We calculated the formation energy, Poisson's ratio, elastic constant C44 and transverse speed of sound of 9 crystals that contain iridium with MACE-MPA-0, using MACE, and collected the results in the table.

| crystal | formation energy (eV/atom) | Poisson's ratio | C44 (GPa) | transverse speed of sound (km/s) |
|---|---|---|---|---|
| Ir2RuSi6 (P-3m1) | -0.438 | 0.463 | 8.70 | 1.3 |
| CuAgIrRu (P3m1) | 0.203 | 0.332 | 37.86 | 2.2 |
| ScIrSi3 (I4mm) | -0.642 | 0.368 | 45.87 | 2.4 |
| Sc2PtIr (P4/mmm) | -1.133 | 0.358 | 71.58 | 2.0 |
| Al7Ir3WMo (P312) | -0.390 | 0.325 | 72.56 | 2.6 |
| IrSnO4 (I4_1md) | -1.305 | 0.329 | 82.73 | 2.9 |
| NiPtIr6 (P-6m2) | 0.111 | 0.337 | 86.72 | 2.4 |
| IrSi (P2_13) | -0.603 | 0.320 | 122.94 | 2.9 |
| IrRu7 (P-6m2) | -0.008 | 0.255 | 185.12 | 4.0 |

Among these crystals, IrSnO4 has the lowest formation energy (-1.305 eV/atom) and CuAgIrRu the highest (0.203 eV/atom). Knowing the Poisson's ratio of a crystal here tells you little about its formation energy. A similar Poisson's ratio does not mean a similar formation energy. CuAgIrRu and IrSnO4 have a Poisson's ratio of 0.332 and 0.329, but a formation energy of 0.203 eV/atom and -1.305 eV/atom.